Formation energy and net spin moment per atom in crystals of space group Cmcm that contain iridium

Below are formation energy and net spin moment per atom for 8 crystals of space group Cmcm that contain iridium. The values come from PBE calculations run in VASP 6.6.1. No calculation went into the mean atomic mass. It is taken from the formula.

```json
[
  {"crystal": "Ba2Cr2Ir4Ge3", "formation energy (eV/atom)": -0.139, "net moment per atom (μB)": 0.458, "mean atomic mass (u)": 124},
  {"crystal": "Sr2V2Ir4Ge3", "formation energy (eV/atom)": -0.340, "net moment per atom (μB)": 0.000, "mean atomic mass (u)": 115},
  {"crystal": "Sc2Cr9Pt2Ir", "formation energy (eV/atom)": -0.024, "net moment per atom (μB)": 0.000, "mean atomic mass (u)": 81},
  {"crystal": "Mn2IrC2", "formation energy (eV/atom)": 0.334, "net moment per atom (μB)": 0.000, "mean atomic mass (u)": 65},
  {"crystal": "V2IrC2", "formation energy (eV/atom)": 0.047, "net moment per atom (μB)": 0.000, "mean atomic mass (u)": 64},
  {"crystal": "Y2MnAl9Ir2", "formation energy (eV/atom)": -0.689, "net moment per atom (μB)": 0.173, "mean atomic mass (u)": 61},
  {"crystal": "CaIrO3", "formation energy (eV/atom)": -1.690, "net moment per atom (μB)": 0.134, "mean atomic mass (u)": 56},
  {"crystal": "Cr3Co3IrC7", "formation energy (eV/atom)": 0.597, "net moment per atom (μB)": 0.330, "mean atomic mass (u)": 44}
]
```

Averaged over the 3 crystals that contain chromium, the net spin moment per atom comes to 0.263 μB. Over the others it comes to 0.061 μB. No clear link between mean atomic mass and net spin moment per atom appears here.